Crystals of space group C2/c: lattice parameter c, formation energy and volume per atom

For 7 crystals of space group C2/c, we calculated the lattice parameter c, formation energy and volume per atom with PBE+D3(BJ), using GPAW, and collect the results here. No calculation is needed for the mean atomic mass, which the formula fixes.

| crystal | c (Å) | mean atomic mass (u) | formation energy (eV/atom) | volume per atom (Å³) |
|---|---|---|---|---|
| BiAsN2F2 | 5.239 | 58.3 | -0.5676 | 15.4 |
| Nb2O5 | 5.577 | 38.0 | -2.6824 | 12.0 |
| ZnWO4 | 4.793 | 52.2 | -1.8885 | 12.4 |
| PtSnSe4 | 6.597 | 104.9 | -0.3915 | 22.7 |
| TaPtSe4 | 6.266 | 115.3 | -0.4927 | 21.3 |
| TiIrBr6 | 6.329 | 89.9 | -0.9603 | 26.5 |
| HfCl4 | 6.221 | 64.1 | -1.9599 | 27.1 |

Crystals with a larger lattice parameter c tend to have a higher mean atomic mass as well. Despite a lattice parameter c of 5.577 Å, larger than the 5.239 Å of BiAsN2F2, Nb2O5 has a mean atomic mass of 38.0 u, which is lower than the 58.3 u of BiAsN2F2. The largest lattice parameter c in the table belongs to PtSnSe4 (6.597 Å), the smallest to ZnWO4 (4.793 Å). For TaPtSe4 and HfCl4, the lattice parameter c barely differs (6.266 Å, 6.221 Å), while the mean atomic mass does (115.3 u, 64.1 u).